## A table of formation energy and minimum direct gap for crystals of three elements

For each of 9 crystals of three elements, the table shows the formation energy and minimum direct gap. These are calculated values (PBEsol, CP2K 2026.2).

| crystal | formation energy (eV/atom) | minimum direct gap (eV) |
|---|---|---|
| Ca4SiGe (P4/mmm) | -0.53 | 0.479 |
| Si3Ge3N8 (R3) | -0.60 | 3.147 |
| AlGa2N3 (P3m1) | -0.91 | 2.265 |
| GaIn3O6 (R3) | -1.63 | 1.324 |
| TiGeO4 (R-3m) | -2.23 | 3.933 |
| NaNbO3 (Cmcm) | -2.54 | 1.747 |
| HfSi3O8 (C2/m) | -2.87 | 3.408 |
| HfSiO4 (Pmma) | -3.02 | 4.591 |
| Sr2HfO4 (I4/mmm) | -3.31 | 3.844 |

As a rule, a larger minimum direct gap comes with a lower formation energy here, with some exceptions. Si3Ge3N8 and GaIn3O6 go against this. Si3Ge3N8 has the larger minimum direct gap (3.147 eV against 1.324 eV), yet its formation energy is higher (-0.60 eV/atom against -1.63 eV/atom).